9 crystals of space group Pm that contain selenium, lattice parameter b, density and volume per atom. All values calculated with PBE+D3(BJ) in VASP 6.6.1.

```
crystal       b (Å)  density (g/cm³)  volume per atom (Å³)
TaMo3Te3Se5    3.39            7.931                  21.7
ZrTi3Te2Se6    3.58            5.868                  22.7
W4Te5Se3       3.40            9.694                  23.0
W3MoTe6Se2     3.41            9.162                  23.7
WMo3Te7Se      3.45            8.386                  23.8
ZrSnSe2S2      3.70            4.973                  24.0
Bi4Sb4TeSe11   4.10            6.964                  27.7
In2SeS         3.96            5.093                  27.8
InSb3Te4Se2    4.19            6.535                  29.2
```

The table shows a tendency toward a larger volume per atom in crystals with a larger lattice parameter b. ZrTi3Te2Se6 and W3MoTe6Se2 depart from this. The lattice parameter b of ZrTi3Te2Se6 is larger (3.58 Å against 3.41 Å), but its volume per atom is smaller (22.7 Å³ against 23.7 Å³). Synthesizability is not addressed here. Some of the crystals are known only on paper.